Calculated layer spacing and mean nearest-neighbour distance across sheets that contain silicon

The table below lists the layer spacing and mean nearest-neighbour distance of 9 sheets that contain silicon, all calculated with MACE-MPA-0+D3(BJ) in MACE 0.3.16.

```
crystal,form,layer spacing (Å),mean nearest-neighbour distance (Å)
Hg6Si2O7,2 layers,3.70,1.85
SiSn3S8,2 layers,5.59,2.43
PtSiTeSe2S,2 layers,5.80,2.43
SiS2,2 layers,6.32,2.14
SiGe5P6,2 layers,6.36,2.33
Cr2SiGeTe6,3 layers,6.72,2.56
SiP,2 layers,6.75,2.26
YSiTe3,3 layers,7.27,2.60
SiSnCS,"turned 180°, Sn over S",8.36,2.00
```

No clear pattern connects mean nearest-neighbour distance with layer spacing across the table. For mean nearest-neighbour distance, the extremes are YSiTe3 (2.60 Å), with the largest value, and Hg6Si2O7 (1.85 Å), with the smallest value.